**Point defects in crystals that contain titanium: maximum gap near the Fermi level and distance to the site's neighbours**

For 13 point defects in crystals that contain titanium, the maximum gap near the Fermi level and distance to the site's neighbours were calculated at the PBE level in the unnamed code. The results are tabulated below.

| crystal | crystal structure | defect | max. gap near the Fermi level (eV) | mean distance to neighbours (Å) |
|---|---|---|---|---|
| TiSn3SeS7 | – | 16.7% Sb, sheet | 0.26 | 2.61 |
| Ti2CoNiO6 | R3 | Al-doped, cell of 40 atoms | 0.48 | 1.96 |
| Hf2TiSnO8 | P2 | As-doped, cell of 48 atoms | 0.81 | 2.60 |
| TiSiC2 | Cm | N-doped, cell of 40 atoms | 1.05 | 1.94 |
| Ti4Co4SbAs3 | P-43m | Sc-doped, cell of 24 atoms | 1.11 | 2.56 |
| TiSn3O8 | C222 | 16.7% Sb | 1.83 | 2.09 |
| Mg2TiGeO6 | R3 | N-doped, cell of 40 atoms | 1.86 | 2.10 |
| SrTiO3 | cubic perovskite | 25% Lu | 2.20 | 2.71 |
| ZrTiPb2O6 | Pmm2 | Bi-doped, cell of 30 atoms | 2.51 | 2.30 |
| Ba2TiSnO6 | Fm-3m | Nb-doped, cell of 40 atoms | 2.56 | 2.00 |
| La2Ti2O7 | Fd-3m | Ce-doped, cell of 44 atoms | 2.77 | 2.22 |
| TiZnO3 | Pna2_1 | Al-doped, cell of 40 atoms | 2.77 | 1.95 |
| Zr3TiO8 | I-42m | Hf-doped, cell of 48 atoms | 3.40 | 2.05 |

The data showed no consistent trend between the maximum gap near the Fermi level and the distance to the site's neighbours. The distance to the site's neighbours was largest for SrTiO3 with 25% Lu (2.71 Å) and smallest for N-doped TiSiC2 (1.94 Å).